### Computed values of effective electron mass, volume per atom, minimum direct gap and density, crystals that contain bismuth

Here you find 10 crystals that contain bismuth, each with its effective electron mass, volume per atom, minimum direct gap and density. These numbers come from PBE+D3(BJ) calculations run in VASP.

| crystal | structure | electron mass (mₑ) | volume per atom (Å³) | minimum direct gap (eV) | density (g/cm³) |
|---|---|---|---|---|---|
| LiBiO2 | P4mm | 0.61 | 13.78 | 1.67 | 7.47 |
| LiBiSO | P4/nmm | 0.28 | 16.00 | 1.62 | 6.85 |
| PbBi6S10 | R-3m | 0.23 | 25.52 | 0.56 | 6.82 |
| BiSbSe2I2 | Pmc2_1 | 0.26 | 31.33 | 1.42 | 6.56 |
| LaBiSe2Cl2 | P4mm | 0.20 | 24.85 | 1.37 | 6.42 |
| Bi2Sb2Se3S3 | R3m | 0.19 | 25.91 | 0.32 | 6.37 |
| BiTeCl | P6_3mc | 0.20 | 32.39 | 1.21 | 6.36 |
| NaBiAsBr | R3m | 0.31 | 27.71 | 1.04 | 5.80 |
| BiI3 | P-3 | 0.52 | 45.25 | 2.46 | 5.41 |
| Nb2BiSbCl16 | C2 | 2.37 | 28.70 | 1.58 | 3.14 |

BiI3 has the largest volume per atom of all entries (45.25 Å³), while LiBiO2 has the smallest (13.78 Å³). Crystals with a higher density mostly have a smaller volume per atom. BiSbSe2I2 and Bi2Sb2Se3S3 go against this tendency. With a density of 6.56 g/cm³, BiSbSe2I2 is above Bi2Sb2Se3S3 (6.37 g/cm³), while the volume per atom of BiSbSe2I2, 31.33 Å³, is larger than that of Bi2Sb2Se3S3, 25.91 Å³.